The table below lists the mean nearest-neighbour distance and surface energy of 12 films that contain niobium, all calculated with PET-OMAD-S in UPET.

```
crystal        crystal structure    film  mean nearest-neighbour distance (Å)  surface energy (J/m²)
TiNbCN(11-20)                R3m   4.6 Å                                2.076                  3.257
ScNbC2(11-20)               R-3m   9.5 Å                                2.118                  3.068
Nb2AlC(11-20)           P6_3/mmc   6.2 Å                                2.237                  2.639
Nb2SiC(110)               P4/mmm   7.3 Å                                2.269                  0.616
NbCrGe(10-10)              P-62m  17.4 Å                                2.491                  2.607
NbW2Si6(001)                C2/m   4.5 Å                                2.508                  2.420
Nb2AsP(100)                 Pmm2  11.8 Å                                2.513                  2.381
NbAs(100)                 I4_1md   8.6 Å                                2.564                  2.364
TiNbMo2(010)                Imm2   8.8 Å                                2.618                  2.495
NbGa3(100)                I4/mmm   7.7 Å                                2.653                  1.571
NbTe2(010)                  C2/m   7.2 Å                                2.660                  0.718
TaNb(010)                   Cmmm  11.6 Å                                2.776                  2.301
```

For surface energy, TiNbCN(11-20) sits at the upper end of the table with 3.257 J/m² and Nb2SiC(110) at the lower end with 0.616 J/m². As a loose trend, the mean nearest-neighbour distance is smaller in those crystals whose surface energy is higher. One pair that breaks the pattern is TiNbMo2(010) and Nb2SiC(110). Although TiNbMo2(010) has a higher surface energy (2.495 J/m², compared with 0.616 J/m² for Nb2SiC(110)), its mean nearest-neighbour distance is larger (2.618 Å, compared with 2.269 Å).